Table of minimum optical phonon frequency and basal-plane phonon-limited resistivity at 300 K for crystals of space group P3m1 that contain carbon

Each of the 12 crystals of space group P3m1 that contain carbon in the table was calculated with PBEsol in the unnamed code, and the rows give the resulting minimum optical phonon frequency and basal-plane phonon-limited resistivity at 300 K.

| crystal | min. optical phonon at Γ (cm⁻¹) | basal-plane phonon-limited resistivity at 300 K (μΩ cm) |
|---|---|---|
| NbVBC | 253.5 | 13.8 |
| VMoC | 230.7 | 12.3 |
| Nb2MoCN2 | 175.1 | 24.1 |
| HfNbCN | 163.7 | 32.9 |
| WMoGeC | 157.1 | 29.8 |
| NbAlPC | 156.7 | 32.3 |
| TaMo2CN2 | 148.3 | 27.3 |
| TiAl2Mo3C2 | 84.9 | 13.5 |
| Ta2VMoC2 | 81.9 | 21.4 |
| HfTi3Al2C2 | 80.3 | 9.5 |
| ZrNb3Al2C2 | 80.0 | 22.1 |
| TaNbSi2C4 | 58.5 | 120.3 |

No crystal here exceeds TaNbSi2C4 in basal-plane phonon-limited resistivity at 300 K, which reaches 120.3 μΩ cm, and none falls below HfTi3Al2C2, which comes to 9.5 μΩ cm. Between the minimum optical phonon frequency and the basal-plane phonon-limited resistivity at 300 K, no consistent trend can be seen here. Averaged over the 3 crystals that contain tantalum, the basal-plane phonon-limited resistivity at 300 K is 56.3 μΩ cm, and over the remaining ones it is 21.1 μΩ cm.